Table of outward shift of the neighbours and gap between filled and empty levels for point defects in crystals that contain silicon

The table lists the outward shift of the neighbours and gap between filled and empty levels of 10 point defects in crystals that contain silicon, all calculated with PBEsol in VASP.

```
crystal,crystal structure,defect,mean outward shift of neighbours (Å),gap between filled and empty levels (eV)
SiGeSn2O8,C2,"Ge-on-Sn antisite, cell of 24 atoms",-0.2,2.81
SnSiO4,P-42_1m,"O vacancy (4-fold site), cell of 23 atoms",-0.1,2.51
Si3N4,P31c,"N vacancy (site 1 of 4), cell of 27 atoms",-0.1,0.32
SiC,P6_3mc,"Si-on-C antisite (site 2 of 3), cell of 48 atoms",0.2,0.26
Si3Ge3N8,Pm,"N vacancy (site 5 of 8), cell of 27 atoms",0.0,0.00
Si7Ge,R3m,"Si vacancy (site 3 of 7), cell of 31 atoms",-0.2,0.00
Li4Mg2SiSn,Cmm2,"Mg-on-Li antisite (site 1 of 5), cell of 32 atoms",0.1,0.00
Si3Ge2SnN8,Pm,"N vacancy (site 8 of 8), cell of 27 atoms",-0.1,0.00
Si7Sn,R3,"Sn vacancy, cell of 31 atoms",-0.5,0.00
Si3Sn,P3m1,"Sn vacancy, cell of 35 atoms",-0.6,0.00
```

The gap between filled and empty levels does not follow the outward shift of the neighbours in any clear way across these crystals. We find the largest outward shift of the neighbours for the Si-on-C antisite in SiC, at 0.2 Å, and the smallest outward shift of the neighbours for the Sn vacancy in Si3Sn, at −0.6 Å.